The table below lists the mean nearest-neighbour distance, formation energy and band gap of 10 crystals that contain selenium, calculated with r2SCAN-L in VASP. The column of mean atomic mass derives from the chemical formula rather than from the calculations.

| crystal | structure | mean nearest-neighbour distance (Å) | mean atomic mass (u) | formation energy (eV/atom) | band gap (eV) |
|---|---|---|---|---|---|
| CsLaSe2 | R-3m | 3.188 | 107.44 | −2.01 | 2.378 |
| AlWSe4 | Cmmm | 2.486 | 87.78 | −0.37 | 0.000 |
| In2CuAsSe2 | I-4m2 | 2.540 | 87.67 | −0.45 | 0.000 |
| GeSe2 | P3_121 | 2.393 | 76.86 | −0.19 | 1.280 |
| GeSe2 | P4_12_12 | 2.363 | 76.86 | −0.22 | 1.204 |
| GaSe | rock salt | 2.752 | 74.35 | −0.37 | 0.000 |
| GaSe | I4/mmm | 2.476 | 74.35 | −0.41 | 0.000 |
| Cu3AsSe3S | R3m | 2.331 | 66.82 | −0.18 | 0.000 |
| Cu3AsSe2S2 | Cmm2 | 2.316 | 60.95 | −0.20 | 0.000 |
| Na2AlBSe4 | I-4 | 2.326 | 49.96 | −0.87 | 3.121 |

For mean nearest-neighbour distance, the extremes are CsLaSe2 with 3.188 Å and Cu3AsSe2S2 with 2.316 Å. On the whole, the mean atomic mass follows the mean nearest-neighbour distance, with a larger mean nearest-neighbour distance usually accompanied by a higher mean atomic mass. One case against the tendency: GaSe (rock salt), with a larger mean nearest-neighbour distance than AlWSe4 (2.752 Å against 2.486 Å), has a mean atomic mass of 74.35 u, which is lower than the 87.78 u of AlWSe4.